For 11 point defects in crystals that contain oxygen, the table gives the change in volume per atom and distance to the site's neighbours as we calculate them with MACE-MPA-0, using MACE.

```
crystal    crystal structure                                         defect  change in volume (%)  mean distance to neighbours (Å)
CdFeO2                  R-3m                                          25% N                 -2.17                            2.260
ScTaO4                 I-4m2                                           5% F                  0.23                            2.267
ZrGeO4                I4_1/a                     Sc-doped, cell of 24 atoms                  0.28                            2.253
Cr2O3                   R-3c                     Sn-doped, cell of 40 atoms                  1.85                            2.090
BaSnO3                P4/mmm  25% In, −3% biaxial strain in the (001) plane                  1.85                            2.122
Ac2BrClO2               P4mm                      I-doped, cell of 24 atoms                  3.02                            3.757
YGaO3                 P6_3cm                     Cd-doped, cell of 30 atoms                  3.70                            2.298
SnO2                I4_1/amd                      P-doped, cell of 30 atoms                  3.82                            2.367
CrIn2TeO8               Cmmm                     Br-doped, cell of 24 atoms                  5.89                            2.367
MoBi6O12                 R-3                      S-doped, cell of 38 atoms                  6.01                            2.616
Mg6SnPbO2              Fm-3m                      S-doped, cell of 30 atoms                  7.74                            2.456
```

The change in volume per atom is largest for S-doped Mg6SnPbO2, at 7.74 %, and smallest for CdFeO2 with 25% N, at -2.17 %. We see change in volume per atom and distance to the site's neighbours move together in most rows: a crystal with a larger change in volume per atom usually has a larger distance to the site's neighbours. The tendency does not hold for Sn-doped Cr2O3 and CdFeO2 with 25% N. Although Sn-doped Cr2O3 has the larger change in volume per atom of the two, 1.85 % against -2.17 %, its distance to the site's neighbours of 2.090 Å is smaller than the 2.260 Å of CdFeO2 with 25% N.